## Computed Young's modulus and product of resistivity and mean free path across crystals that contain phosphorus

For each of 11 crystals that contain phosphorus, the Young's modulus and product of resistivity and mean free path were calculated with r2SCAN, using the unnamed plane-wave code, and are entered in the table.

```
crystal	structure	Young's modulus (GPa)	resistivity × mean free path (×10⁻¹⁶ Ω m²)
SnP	rock salt	103.8	9.231
TaVMoP3	P3m1	329.6	18.372
Ta2AsP	P-6m2	308.3	56.352
Co2P	antifluorite	312.7	8.078
TaNbMoP3	P3m1	329.2	18.989
TiTaMoP3	P3m1	279.4	30.285
Nb2AsP	P-6m2	279.4	48.998
Hf2PC	P-3m1	223.7	15.395
TaWMoP3	P3m1	347.0	12.949
NbP	WC type	295.2	44.691
MoP2	C2/m	308.4	31.205
```

The product of resistivity and mean free path does not follow the Young's modulus in any obvious way across these crystals. Matching Young's modulus does not mean matching product of resistivity and mean free path here. Ta2AsP (308.3 GPa) has a product of resistivity and mean free path of 56.352 ×10⁻¹⁶ Ω m², MoP2 (308.4 GPa) one of 31.205 ×10⁻¹⁶ Ω m². Range of Young's modulus: from 103.8 GPa for SnP up to 347.0 GPa for TaWMoP3. For the 5 entries that contain molybdenum, the mean Young's modulus comes to 318.7 GPa, against 253.8 GPa for the others.